Calculated values (rev-vdW-DF2, Quantum ESPRESSO) of the lattice parameter c and volume per atom for 9 crystals of space group P-31m follow.

| crystal | c (Å) | volume per atom (Å³) |
|---|---|---|
| Zr2PtS6 | 5.97 | 21.752 |
| ZrHf2S6 | 5.85 | 22.312 |
| HfCl3 | 6.02 | 23.593 |
| GeSn2Se6 | 6.13 | 25.379 |
| SnCl3 | 5.88 | 27.636 |
| InSiTe3 | 7.13 | 31.277 |
| InGeTe3 | 7.12 | 31.899 |
| SiBiTe3 | 7.24 | 33.611 |
| GeBiTe3 | 7.18 | 33.995 |

As a rule, a larger volume per atom goes with a larger lattice parameter c, though not in every case. SnCl3 goes against this: its volume per atom is larger than that of HfCl3 (27.636 Å³ against 23.593 Å³), yet its lattice parameter c is smaller (5.88 Å against 6.02 Å).